The table below gathers 8 crystals that contain tin and gives their Debye temperature, Young's modulus and maximum zone-centre phonon frequency without LO shift, all calculated with PET-MAD-S 1.6 in UPET.

```
crystal           elastic Debye temperature (K)  Young's modulus (GPa)  max. phonon at Γ, no LO shift (cm⁻¹)
TiSnS4 (Imma)                               331                   73.0                                   366
Ba2SnS4 (Ama2)                              207                   39.5                                   344
Si4GeSn (P3m1)                              394                  105.8                                   483
ZnSnSe2 (R-3m)                              226                   61.2                                   162
CuAuPdSn2 (P3m1)                            169                   53.2                                   195
BaPtSn (P2_13)                              154                   46.1                                   203
SnPbC2 (P3m1)                               372                  172.3                                   622
InAg2Sn (Cmmm)                              151                   37.9                                   146
```

There is a general trend linking the two properties. Crystals whose Young's modulus is higher mostly have a Debye temperature that is higher too. The comparison between CuAuPdSn2 and Ba2SnS4 breaks the pattern. The Young's modulus is 53.2 GPa for CuAuPdSn2 and 39.5 GPa for Ba2SnS4, but the Debye temperature of CuAuPdSn2, 169 K, is lower than the 207 K found for Ba2SnS4. The highest Debye temperature in the table belongs to Si4GeSn, at 394 K, while InAg2Sn sits at the other end with 151 K.